## Results for point defects in crystals that contain arsenic: change in volume per atom and distance to the site's neighbours

For 8 point defects in crystals that contain arsenic, the table gives the change in volume per atom and distance to the site's neighbours as calculated with SevenNet-0 in SevenNet.

| crystal | crystal structure | defect | change in volume (%) | mean distance to neighbours (Å) |
|---|---|---|---|---|
| Sc3B5As8 | Pm | Se-doped, cell of 32 atoms | 2.0 | 2.3273 |
| Al4Sb3As | R3m | S-doped, +3% biaxial strain in the (0001) plane, cell of 32 atoms | −1.8 | 2.4262 |
| ZnSiAs2 | R3m | 7.69% Ga | 0.2 | 2.4672 |
| Al2B3As5 | C2 | 16.7% Ge | 5.5 | 2.4769 |
| GaIn2SbAs2 | P3m1 | Si-doped, cell of 24 atoms | −0.4 | 2.6006 |
| GaInSbAs | R3m | Cd-doped, cell of 28 atoms | −0.2 | 2.7178 |
| In3SbAsN | P3m1 | Se-doped, cell of 24 atoms | 1.8 | 2.7243 |
| ZrZn4As2P2 | P4/mmm | 12.5% Te | 1.2 | 3.0445 |

No tendency connects the change in volume per atom with the distance to the site's neighbours among these crystals. The change in volume per atom ranges from −1.8 % for S-doped Al4Sb3As to 5.5 % for Al2B3As5 with 16.7% Ge.